For 7 lithium interstitials, the table reports the density of states near the Fermi level and maximum shift of a host atom. All entries come from PBEsol calculations that we run in the unnamed plane-wave code.

```
crystal     crystal structure                                                                       defect  DOS within 0.4 eV of the Fermi level (states/eV per atom)  max. shift of a host atom (Å)
Li6ZnAg                  R-3m                                            Li interstitial, cell of 33 atoms                                                       0.40                           1.43
NaLiGa8                  C2/m                                            Li interstitial, cell of 31 atoms                                                       0.22                           1.26
Cr2FeO4                spinel                                            Li interstitial, cell of 29 atoms                                                       0.26                           0.91
Mg4CdTe4Se               R-3m                                            Li interstitial, cell of 31 atoms                                                       0.07                           0.23
LiAu2               CdI2 type  Li interstitial, +1.2% biaxial strain in the (0001) plane, cell of 28 atoms                                                       0.24                           0.23
SrCuO2                   Cmcm                                            Li interstitial, cell of 33 atoms                                                       0.20                           0.16
Ge7Pb                    Pmm2                                            Li interstitial, cell of 33 atoms                                                       0.15                           0.10
```

The maximum shift of a host atom ranges from 0.10 Å for the Li interstitial in Ge7Pb to 1.43 Å for the Li interstitial in Li6ZnAg. A larger maximum shift of a host atom mostly goes with a higher density of states near the Fermi level in this set. Compared with the Li interstitial in SrCuO2, the Li interstitial in Mg4CdTe4Se has a larger maximum shift of a host atom (0.23 Å against 0.16 Å), yet a lower density of states near the Fermi level (0.07 states/eV per atom against 0.20 states/eV per atom), contrary to the trend. The 3 crystals that contain lithium have a mean maximum shift of a host atom of 0.97 Å, and the remaining ones a mean maximum shift of a host atom of 0.35 Å.